This section turns to 11 crystals of three elements, whose volume per atom, minimum optical phonon frequency and maximum zone-centre phonon frequency without LO shift were computed with WC as implemented in SIESTA and are listed in the table that follows. Unlike the other columns, the mean atomic mass is not calculated but simply follows from the formula of each crystal.

| crystal | structure | volume per atom (Å³) | min. optical phonon at Γ (cm⁻¹) | max. phonon at Γ, no LO shift (cm⁻¹) | mean atomic mass (u) |
|---|---|---|---|---|---|
| Pb2SeS | P4/mmm | 27.687 | 27.04 | 113.23 | 131.36 |
| NbWSi | P-62m | 15.320 | 115.09 | 482.34 | 101.61 |
| Na2PdI6 | Fm-3m | 35.385 | -49.56 | 210.02 | 101.53 |
| InTlS2 | P6_3/mmc | 23.662 | 35.93 | 282.97 | 95.83 |
| ZnCdSe2 | P3m1 | 25.641 | 31.91 | 215.58 | 83.93 |
| Zn2AsI | R3m | 26.960 | 42.48 | 266.47 | 83.15 |
| SnPbO3 | P4mm | 14.103 | -34.61 | 641.94 | 74.78 |
| NaAgAs | P6_3/mmc | 19.153 | 31.64 | 242.47 | 68.59 |
| ZnSnS2 | R-3m | 19.805 | 48.22 | 266.14 | 62.05 |
| Ga4SbP3 | Amm2 | 22.502 | 40.23 | 357.76 | 61.70 |
| CdZnS2 | R3m | 22.192 | 50.73 | 327.63 | 60.48 |

The maximum zone-centre phonon frequency without LO shift and the volume per atom tend to run in opposite directions here: a higher maximum zone-centre phonon frequency without LO shift usually goes together with a smaller volume per atom. InTlS2 runs against this tendency: its maximum zone-centre phonon frequency without LO shift of 282.97 cm⁻¹ is higher than that of NaAgAs (242.47 cm⁻¹), yet its volume per atom, 23.662 Å³, is larger than the 19.153 Å³ found for NaAgAs. It should be borne in mind that the negative phonon frequencies in the table are imaginary frequencies, and that each of them indicates that the structure, as given, is not a stable one.